Calculated band gap, electron affinity and ionisation energy for films that contain sulfur

Each row of the table is one of 8 films that contain sulfur, and the columns give the band gap, electron affinity and ionisation energy. All values come from calculations with optB86b-vdW, run in VASP. Structural relaxation was done beforehand with PBEsol, and the values here were calculated on those structures.

```json
[
  {"crystal": "Al2S3(0001)", "crystal structure": "R-3c", "film": "8.2 Å", "band gap (eV)": 2.43, "electron affinity (eV)": 4.73, "ionisation energy (eV)": 7.16},
  {"crystal": "MgCd2S3(11-20)", "crystal structure": "P3m1", "film": "6.1 Å", "band gap (eV)": 2.14, "electron affinity (eV)": 3.97, "ionisation energy (eV)": 6.11},
  {"crystal": "ZnAlPS(11-20)", "crystal structure": "–", "film": "13 Å, P at the surface", "band gap (eV)": 1.79, "electron affinity (eV)": 4.17, "ionisation energy (eV)": 5.96},
  {"crystal": "ZnCdSeS(11-20)", "crystal structure": "R3m", "film": "12.0 Å", "band gap (eV)": 1.43, "electron affinity (eV)": 4.34, "ionisation energy (eV)": 5.77},
  {"crystal": "BaTiS4(110)", "crystal structure": "C2/c", "film": "12.7 Å", "band gap (eV)": 1.32, "electron affinity (eV)": 3.62, "ionisation energy (eV)": 4.94},
  {"crystal": "Ge2TeS(010)", "crystal structure": "Cm", "film": "11.9 Å", "band gap (eV)": 0.71, "electron affinity (eV)": 4.21, "ionisation energy (eV)": 4.93},
  {"crystal": "Sn2SeS(11-20)", "crystal structure": "R-3m", "film": "8.3 Å", "band gap (eV)": 0.75, "electron affinity (eV)": 3.93, "ionisation energy (eV)": 4.68},
  {"crystal": "Ba2SO(11-20)", "crystal structure": "R-3m", "film": "6.2 Å", "band gap (eV)": 1.48, "electron affinity (eV)": 2.26, "ionisation energy (eV)": 3.75}
]
```

There is a tendency, with some exceptions, for the ionisation energy to be higher in crystals where the band gap is larger. Compare Ba2SO(11-20) with BaTiS4(110). Although Ba2SO(11-20) has the larger band gap (1.48 eV, against 1.32 eV for BaTiS4(110)), its ionisation energy of 3.75 eV is lower than the 4.94 eV of BaTiS4(110). Al2S3(0001) has the largest band gap in this set, 2.43 eV, while Ge2TeS(010) has the smallest, 0.71 eV.